Computed ionisation energy and band gap of films that contain zinc

I calculated ionisation energy and band gap for 12 films that contain zinc with WC, using Quantum ESPRESSO. The results are collected in the table below. I took the crystal structures from a previous relaxation with PBEsol.

```
crystal            crystal structure                     film  ionisation energy (eV)  band gap (eV)
CdZnS2(11-20)                   P3m1                    7.9 Å                     6.1            2.2
ZnO(10-10)                  wurtzite                   11.2 Å                     5.8            0.9
MgZn3CdSe5(11-20)                R3m                    8.2 Å                     5.8            1.9
MgZnO2(11-20)                   P3m1                    9.8 Å                     5.8            2.1
Zn3Te2S(10-10)                     –   11 Å, S at the surface                     5.4            1.3
Zn3Te2Se(10-10)                    –  11 Å, Se at the surface                     5.4            1.5
Zn4TeSe2S(11-20)                P3m1                   10.0 Å                     5.3            1.6
ZnTe(10-10)                        –  11 Å, Te at the surface                     5.1            1.7
LaZnSbO(100)                       –   8 Å, Sb at the surface                     3.0            0.5
La2Zn2SbAsO2(100)                  –   8 Å, As at the surface                     2.9            0.7
La2Zn2BiSbO2(100)                  –   8 Å, Bi at the surface                     2.8            0.2
La2Zn2SbPO2(100)                   –    8 Å, P at the surface                     2.8            0.6
```

Of all the crystals, CdZnS2(11-20) has the largest band gap, at 2.2 eV, and La2Zn2BiSbO2(100) has the smallest, at 0.2 eV. On the whole, a larger band gap goes with a higher ionisation energy in this table. This does not hold for ZnTe(10-10) and ZnO(10-10). Although ZnTe(10-10) has the larger band gap (1.7 eV against 0.9 eV), its ionisation energy of 5.1 eV is lower than that of ZnO(10-10), 5.8 eV. Among the entries, 4 crystals contain lanthanum. Their mean band gap comes to 0.5 eV, while the remaining crystals give 1.7 eV.